The table lists shear modulus, mean nearest-neighbour distance, elastic constant C13 and formation energy for 7 crystals that contain platinum. All values were calculated with LDA in VASP.

```
crystal             shear modulus (GPa)  mean nearest-neighbour distance (Å)  C13 (GPa)  formation energy (eV/atom)
Ba2Pt3O8 (R-3m)                      31                               2.0926         96                       -1.60
Ca2Pt3O8 (R-3m)                      45                               2.0513         94                       -1.75
Ni2PdPtSi2 (P3m1)                    51                               2.3013        149                       -0.54
Au2PdPt (P-6m2)                      55                               2.7699        163                        0.01
AuPt (R-3m)                          55                               2.7941        195                        0.03
Al5Ni2Cu2Pt (P3m1)                   68                               2.4061         92                       -0.52
FeNiPt2 (P4/mmm)                    110                               2.6095        211                       -0.14
```

Of the crystals in the table, FeNiPt2 has the highest elastic constant C13, at 211 GPa. The lowest elastic constant C13 belongs to Al5Ni2Cu2Pt, at 92 GPa. The elastic constant C13 and the formation energy tend to rise together in this table. The tendency fails for Ba2Pt3O8 and Al5Ni2Cu2Pt. The elastic constant C13 is 96 GPa for Ba2Pt3O8 and 92 GPa for Al5Ni2Cu2Pt. The formation energy is -1.60 eV/atom for Ba2Pt3O8 and -0.52 eV/atom for Al5Ni2Cu2Pt, so that of Ba2Pt3O8 is lower.